# Calculated minimum direct gaps of crystals of space group P-4m2 that contain oxygen

Using PW91 in FLEUR MaX-R8.1, I worked out the minimum direct gaps for 8 crystals of space group P-4m2 that contain oxygen, and these calculated values make up the table below. All structures had first been relaxed with PBEsol, and these relaxed structures were then used for the calculations. The mean atomic mass in the table is not a calculated result, as it follows directly from the chemical formula.

```
crystal	minimum direct gap (eV)	mean atomic mass (u)
HfGeO4	1.21	52.52
Bi2SCl2O	1.61	89.49
SnSiO4	1.80	35.13
LuNbO4	2.04	55.31
LaNbO4	2.08	49.30
HfSnO4	2.11	60.20
HfTiO4	2.44	48.39
ZrHfO4	4.39	55.62
```

The mean atomic mass and the minimum direct gap do not appear to be related in any obvious way here. With nearly equal mean atomic mass, 55.31 u for LuNbO4 and 55.62 u for ZrHfO4, the two crystals still have a clearly different minimum direct gap, 2.04 eV and 4.39 eV.